The 11 crystals that contain copper in the table below were treated with PET-OMat-S in UPET, and their calculated bulk modulus, volume per atom, minimum optical phonon frequency and elastic constant C44 are listed.

| crystal | structure | bulk modulus (GPa) | volume per atom (Å³) | min. optical phonon at Γ (cm⁻¹) | C44 (GPa) |
|---|---|---|---|---|---|
| CuO | wurtzite | 135.78 | 11.534 | 63 | 14.84 |
| Co2NiCu4Ir | P4/mmm | 180.15 | 11.805 | 89 | 135.25 |
| Cu6Pt | R-3m | 154.22 | 12.568 | 41 | 46.96 |
| Cu6PtAs | Fm-3m | 150.63 | 13.016 | 83 | 66.46 |
| NiCuSi | half-Heusler | 146.55 | 13.345 | 219 | 15.27 |
| Ni2CuAuSn2 | P-3m1 | 119.34 | 15.665 | 55 | 18.32 |
| CuAu3 | Cu3Au type | 138.20 | 16.476 | 75 | 32.41 |
| CuAgSn2 | P-3m1 | 59.01 | 21.757 | 78 | 24.09 |
| InCuAuBi | P3m1 | 69.76 | 22.600 | 69 | 24.78 |
| Mg3Cu3Sb4 | P-43m | 50.80 | 24.742 | 11 | 6.86 |
| CuHgTeS | R3m | 50.04 | 25.548 | 24 | 14.81 |

Crystals with a higher bulk modulus generally have a smaller volume per atom. Cu6PtAs and CuO depart from this pattern: with 150.63 GPa against 135.78 GPa, Cu6PtAs has the higher bulk modulus, yet its volume per atom of 13.016 Å³ is larger than the 11.534 Å³ found for CuO. These calculations cannot establish whether every crystal considered here can actually be synthesised. Some are known only as hypothetical structures.